This table presents the maximum atomic spin moment and gap between filled and empty levels of 9 titanium-doped crystals. The values were computed with HSE06 using VASP 6.6.1. All calculations start from geometries that had been relaxed with r2SCAN.

| crystal | crystal structure | defect | max. spin moment of an atom (μB) | gap between filled and empty levels (eV) |
|---|---|---|---|---|
| InHgAsSe | R3m | Ti-doped, cell of 28 atoms | 0.88 | 0.312 |
| InP | zinc blende | Ti-doped, cell of 32 atoms | 0.84 | 0.804 |
| GaN | wurtzite | Ti-doped, cell of 48 atoms | 0.86 | 0.933 |
| MgMnCr4Se8 | F-43m | Ti-doped, cell of 28 atoms | 4.45 | 1.221 |
| GaCuSe2 | I-42d | Ti-doped, cell of 32 atoms | 0.89 | 1.511 |
| Nb2Cu3O8 | P-1 | Ti-doped, cell of 26 atoms | 0.74 | 1.516 |
| ZnS | P6_3mc | Ti-doped, cell of 36 atoms | 1.57 | 1.617 |
| ZnTe | zinc blende | Ti-doped, cell of 32 atoms | 1.59 | 1.879 |
| WO3 | P2_1/c | Ti-doped, cell of 32 atoms | 0.70 | 1.900 |

The extremes of the maximum atomic spin moment in this set are Ti-doped MgMnCr4Se8, at 4.45 μB, and Ti-doped WO3, at 0.70 μB, the former being the largest and the latter the smallest. In these data the gap between filled and empty levels shows no consistent dependence on the maximum atomic spin moment. With maximum atomic spin moments of 0.88 μB and 0.89 μB, Ti-doped InHgAsSe and Ti-doped GaCuSe2 are almost alike in this respect, whereas their gaps between filled and empty levels, 0.312 eV and 1.511 eV, are clearly apart.